A table of change in volume per atom and substitution energy for arsenic-doped crystals

We calculated the change in volume per atom and substitution energy of 9 arsenic-doped crystals using MACE-MPA-0 as implemented in MACE 0.3.16. The table below collects the values.

```
crystal   crystal structure                                                               defect  change in volume (%)  substitution energy (eV)
Ag2O               P4_2/nnm  As-doped, −1.6% biaxial strain in the (001) plane, cell of 24 atoms                  6.07                      1.23
Ni4Si3Ge                 Pm                                           As-doped, cell of 32 atoms                  1.09                      0.49
CuSi2P3                P3m1                                           As-doped, cell of 24 atoms                  1.07                      0.11
Cd6SeS5               P-3m1                                           As-doped, cell of 36 atoms                  0.65                      1.36
Ge3C                    R3m                                           As-doped, cell of 48 atoms                  0.44                      0.72
SiGe3                  P3m1                                           As-doped, cell of 32 atoms                  0.20                     −0.09
SiGe6                   R3m                                           As-doped, cell of 42 atoms                  0.19                     −0.02
Si11Ge                 P3m1                                           As-doped, cell of 48 atoms                 −0.28                     −0.04
Al3InSb4              P-43m                                           As-doped, cell of 32 atoms                 −1.44                     −0.34
```

No crystal in the table exceeded the change in volume per atom of As-doped Ag2O, which came to 6.07 %, and none fell below the −1.44 % of As-doped Al3InSb4. Broadly, the crystals with the higher substitution energies were also those with the larger changes in volume per atom. A counterexample came from As-doped Cd6SeS5 and As-doped Ni4Si3Ge: with 1.36 eV the substitution energy of As-doped Cd6SeS5 was higher than the 0.49 eV of As-doped Ni4Si3Ge, but its change in volume per atom of 0.65 % was smaller than 1.09 %.

Here the defects were neutral. Atoms added or removed were exchanged with the pure elements, and the energies reflect that.